**Crystals with the Heusler structure and their calculated Fermi velocities**

Calculations with AM05 in Elk 10.4.9 have given us the Fermi velocities of 9 crystals with the Heusler structure, which are set out in the table below. Before these calculations, the crystal structures had been relaxed with PBEsol. The column for mean atomic mass is derived from the formulas alone and required no calculation.

```json
[
  {"crystal": "Li2LaIn", "mean Fermi velocity (×10⁵ m/s)": 3.70, "mean atomic mass (u)": 66.9},
  {"crystal": "ScInPd2", "mean Fermi velocity (×10⁵ m/s)": 6.42, "mean atomic mass (u)": 93.2},
  {"crystal": "ScGaPd2", "mean Fermi velocity (×10⁵ m/s)": 6.25, "mean atomic mass (u)": 81.9},
  {"crystal": "ScAlPd2", "mean Fermi velocity (×10⁵ m/s)": 6.32, "mean atomic mass (u)": 71.2},
  {"crystal": "Al2CoRu", "mean Fermi velocity (×10⁵ m/s)": 4.58, "mean atomic mass (u)": 53.5},
  {"crystal": "Li2CuBi", "mean Fermi velocity (×10⁵ m/s)": 7.50, "mean atomic mass (u)": 71.6},
  {"crystal": "AlNi2W", "mean Fermi velocity (×10⁵ m/s)": 3.89, "mean atomic mass (u)": 82.1},
  {"crystal": "AlRu2Mo", "mean Fermi velocity (×10⁵ m/s)": 2.34, "mean atomic mass (u)": 81.3},
  {"crystal": "AlRu2W", "mean Fermi velocity (×10⁵ m/s)": 2.44, "mean atomic mass (u)": 103.2}
]
```

Knowing the mean atomic mass of a crystal in this table tells us little about its Fermi velocity. Taking the mean Fermi velocity separately, we obtain 3.12 ×10⁵ m/s for the 3 crystals that contain ruthenium and 5.68 ×10⁵ m/s for all others.